## Calculated band gap and ionisation energy of films that contain oxygen

The table below lists the band gap and ionisation energy of 16 films that contain oxygen, which we calculate with LDA in GPAW. All structures come from a prior relaxation with r2SCAN.

| crystal | crystal structure | film | band gap (eV) | ionisation energy (eV) |
|---|---|---|---|---|
| LiBO2(010) | P2_1/c | 10.9 Å | 5.292 | 6.71 |
| YPO4(110) | I4_1/amd | 12.2 Å | 4.745 | 7.64 |
| SrSO3(010) | P2_1/m | 5.3 Å | 4.082 | 6.03 |
| HfO2(100) | rutile | 12.0 Å | 3.921 | 7.99 |
| MgO(11-20) | wurtzite | 13.2 Å | 3.090 | 6.00 |
| TiSiO4(010) | Pmc2_1 | 15.3 Å | 2.894 | 6.53 |
| Ta2O5(001) | C2/c | 8.0 Å | 2.873 | 8.60 |
| BaTeO3(001) | P2_1/m | 13.5 Å | 2.675 | 5.36 |
| GeO2(100) | rutile | 6.6 Å | 2.379 | 8.75 |
| HfSnO4(001) | P2_1/c | 8.0 Å | 2.195 | 6.87 |
| TiO2(110) | rutile | 13.0 Å | 2.017 | 7.68 |
| BaO(001) | rock salt | 5.5 Å | 1.974 | 3.30 |
| MgGeO2(001) | Pnma | 10.1 Å | 1.742 | 5.66 |
| Al2SiGeO7(010) | Cm | 3.9 Å | 1.025 | 5.85 |
| Zn2AgBO4(100) | I-42m | 9.5 Å | 0.657 | 6.67 |
| PbO2(010) | Pbcn | 5.9 Å | 0.400 | 7.37 |

In this table, band gap and ionisation energy show no clear relation. The table places GeO2(100) at one end of the ionisation energy range, with 8.75 eV, and BaO(001) at the other, with 3.30 eV.